**Calculated band gaps of crystals of four elements**

This table contains band gaps of 8 crystals of four elements, computed at the mBJ level with VASP. Before these calculations, the structures were relaxed with PBE. The mean atomic mass was obtained from the formula, not from the calculations.

| crystal | structure | band gap (eV) | mean atomic mass (u) |
|---|---|---|---|
| Zn2Hg2TeSe3 | Fmm2 | 0.89 | 112.06 |
| Li4PbSe2I2 | P4/mmm | 1.45 | 71.86 |
| NbGaPb2O6 | P4/mmm | 1.80 | 67.30 |
| BaSrTi2O6 | Imm2 | 3.05 | 41.67 |
| CsTlPb2F6 | R3 | 4.90 | 86.57 |
| LaYTa2O8 | P2 | 5.02 | 59.81 |
| SiGeN2O | P2_1 | 5.27 | 28.95 |
| Sr2SiCO6 | R32 | 6.07 | 31.13 |

In general, the band gap is smaller where the mean atomic mass is higher. An exception is seen for CsTlPb2F6 and NbGaPb2O6: CsTlPb2F6 has the higher mean atomic mass of the two (86.57 u against 67.30 u), yet its band gap is larger (4.90 eV against 1.80 eV).

The mean band gap is 4.24 eV for the 5 crystals that contain oxygen and 2.41 eV for all others. The band gap is largest for Sr2SiCO6 and smallest for Zn2Hg2TeSe3, with values of 6.07 eV and 0.89 eV respectively.